The gap between filled and empty levels and maximum atomic spin moment of 6 point defects in crystals that contain zinc are listed in the table below. All values were calculated with HLE16 in VASP 6.6.1. The crystal structures had previously been relaxed with r2SCAN.

```
crystal     crystal structure                      defect  gap between filled and empty levels (eV)  max. spin moment of an atom (μB)
Cu2ZnSnSe4                I-4                      20% Cr                                     0.156                               3.7
ZnO                  wurtzite  Co-doped, cell of 48 atoms                                     1.487                               2.5
ZnAg2SiO4                  Pc  As-doped, cell of 32 atoms                                     0.595                               0.3
ZnCu2SiSe4             Pmn2_1  Sb-doped, cell of 32 atoms                                     0.235                               0.2
ZnS               zinc blende  As-doped, cell of 54 atoms                                     0.000                               0.5
ZnInAsTe                  R3m  Bi-doped, cell of 28 atoms                                     0.000                               0.3
```

A clear correlation between maximum atomic spin moment and gap between filled and empty levels is not found in the present data.